Results for layer spacing, energy above the bulk and mean nearest-neighbour distance of sheets that contain selenium

In the table that follows, 7 sheets that contain selenium are listed together with their layer spacing, energy above the bulk and mean nearest-neighbour distance, as calculated with LDA in SIESTA.

| crystal | form | layer spacing (Å) | energy above the bulk (J/m²) | mean nearest-neighbour distance (Å) |
|---|---|---|---|---|
| MoSe2 | 4 layers | 6.37 | 0.32 | 2.53 |
| VSeS | 3 layers | 5.89 | 0.40 | 2.37 |
| Sb2TeSe2 | 3 layers | 9.51 | 0.40 | 2.92 |
| GaSbTeSe2 | 2 layers | 9.42 | 0.37 | 2.76 |
| ZrTeSe | 2 layers | 6.32 | 0.30 | 2.73 |
| ScGe2SbSe5 | 2 layers | 15.78 | 0.48 | 2.73 |
| GaInSe2 | 3 layers | 8.08 | 0.22 | 2.55 |

Of all entries, the mean nearest-neighbour distance of Sb2TeSe2 is the largest, with 2.92 Å. The mean nearest-neighbour distance of VSeS is the smallest, with 2.37 Å. Crystals with a larger layer spacing tend to have a larger mean nearest-neighbour distance as well. Comparison of ScGe2SbSe5 with GaSbTeSe2 shows a departure from this pattern. The layer spacing of ScGe2SbSe5 is larger (15.78 Å compared with 9.42 Å), whereas its mean nearest-neighbour distance is smaller (2.73 Å compared with 2.76 Å).